For 10 films that contain oxygen we have calculated the mean nearest-neighbour distance and surface energy with vdW-DF-C09, using SIESTA 5.4.2, and the results are collected in the following table.

\begin{tabular}{lrrrr}
\hline
crystal & crystal structure & film & mean nearest-neighbour distance (Å) & surface energy (J/m²) \\
\hline
Ag3O4(010) & P2\_1/c & 13.8 Å & 2.0518 & 1.21 \\
LaYO3(010) & P2\_1/m & 7.5 Å & 2.2279 & 1.48 \\
LaTaO4(010) & P2/c & 17.0 Å & 1.9948 & 0.94 \\
TiWO4(010) & Cmmm & 10.4 Å & 1.9350 & 1.29 \\
Lu2O3(0001) & P-3m1 & 11.4 Å & 2.2232 & 1.15 \\
MgZnO2(110) & P4/mmm & 8.6 Å & 2.1163 & 1.24 \\
LaCuSeO(100) & P4/nmm & 8.0 Å & 2.3555 & 1.09 \\
NaClO3(001) & P2\_1/m & 6.2 Å & 1.7311 & 0.34 \\
TiNbO4(010) & Cmmm & 10.2 Å & 1.9310 & 0.99 \\
RuO2(100) & rutile & 4.5 Å & 1.9027 & 2.02 \\
\hline
\end{tabular}

In the table, LaCuSeO(100) has the largest mean nearest-neighbour distance and NaClO3(001) the smallest, with values of 2.3555 Å and 1.7311 Å respectively. Comparing the mean nearest-neighbour distance with the surface energy, we find no clear pattern connecting the two for these crystals.